**Crystals that contain barium, maximum atomic spin moment and band gap**

Calculated with HSE06 in VASP, the maximum atomic spin moment and band gap of 12 crystals that contain barium are listed here. Mean atomic mass needs no calculation and is derived from the formula.

```
crystal	structure	max. spin moment of an atom (μB)	band gap (eV)	mean atomic mass (u)
Ba2LaRuO6	P-1	2.196	2.2	61
Ba2AlRuO6	Fm-3m	2.024	1.9	50
BaNaVF6	P312	1.869	3.7	36
BaCaInRuO6	F-43m	2.132	2.4	49
Ba2LuRuO6	Fm-3m	2.141	2.1	65
Ba2TlRuO6	Fm-3m	2.137	1.5	68
Ba2CuP2O8	C2/m	0.747	3.6	41
Ba2LaRuO6	R-3	2.195	2.2	61
Ba2ScRuO6	Fm-3m	2.113	1.9	52
Ba4TiRuO8	Cmmm	1.477	1.7	59
BaCaAlRuO6	F-43m	2.047	1.8	40
Ba2RuBiO6	Fm-3m	2.201	1.3	68
```

Maximum atomic spin moment and mean atomic mass tend to rise together in this table. Ba2LaRuO6 (P-1) and Ba2TlRuO6 go against this tendency. The maximum atomic spin moment of Ba2LaRuO6 (P-1) is 2.196 μB and that of Ba2TlRuO6 is 2.137 μB, but the mean atomic mass of Ba2LaRuO6 (P-1), 61 u, is lower than that of Ba2TlRuO6, 68 u. Mean atomic mass values of 49 u for BaCaInRuO6 and 59 u for Ba4TiRuO8 give another exception: the mean atomic mass of BaCaInRuO6 is lower, although its maximum atomic spin moment is larger (2.132 μB against 1.477 μB). Of all entries, Ba2RuBiO6 has the largest maximum atomic spin moment (2.201 μB) and Ba2CuP2O8 the smallest (0.747 μB). Whether every crystal here can actually be made is not shown by calculations of this kind. Some exist only on paper.